Here you will find 10 crystals that contain palladium, each with its Young's modulus, transverse speed of sound, longitudinal speed of sound and maximum zone-centre phonon frequency without LO shift. None of these values are measured. They come from PBEsol calculations run in the unnamed plane-wave code.

<table>
<tr><th>crystal</th><th>structure</th><th>Young's modulus (GPa)</th><th>transverse speed of sound (km/s)</th><th>longitudinal speed of sound (km/s)</th><th>max. phonon at Γ, no LO shift (cm⁻¹)</th></tr>
<tr><td>PdSi</td><td>Pnma</td><td>178</td><td>3.0</td><td>5.824</td><td>385</td></tr>
<tr><td>PdTe2</td><td>CdI2 type</td><td>77</td><td>1.9</td><td>3.590</td><td>185</td></tr>
<tr><td>BaZnPdSb2</td><td>P4/nmm</td><td>71</td><td>1.9</td><td>3.698</td><td>172</td></tr>
<tr><td>Pd5Pt3</td><td>R-3m</td><td>184</td><td>2.1</td><td>4.553</td><td>238</td></tr>
<tr><td>Cs4PdPt</td><td>R-3m</td><td>14</td><td>1.0</td><td>1.909</td><td>61</td></tr>
<tr><td>Cd3Pd</td><td>Cu3Au type</td><td>81</td><td>1.7</td><td>3.733</td><td>159</td></tr>
<tr><td>ThPd</td><td>Pnma</td><td>60</td><td>1.3</td><td>3.434</td><td>140</td></tr>
<tr><td>PdPtSi2</td><td>Pmc2_1</td><td>197</td><td>2.7</td><td>5.291</td><td>392</td></tr>
<tr><td>In2Ni3Pd</td><td>P-6m2</td><td>121</td><td>2.2</td><td>4.665</td><td>286</td></tr>
<tr><td>InPd7</td><td>Fm-3m</td><td>150</td><td>2.2</td><td>4.706</td><td>226</td></tr>
</table>

Across the table, a higher maximum zone-centre phonon frequency without LO shift tends to go with a higher transverse speed of sound. Compare Pd5Pt3 with InPd7. Although Pd5Pt3 has the higher maximum zone-centre phonon frequency without LO shift (238 cm⁻¹, against 226 cm⁻¹), its transverse speed of sound of 2.1 km/s is lower than the 2.2 km/s of InPd7. Of the crystals listed, PdPtSi2 has the highest maximum zone-centre phonon frequency without LO shift (392 cm⁻¹) and Cs4PdPt the lowest (61 cm⁻¹).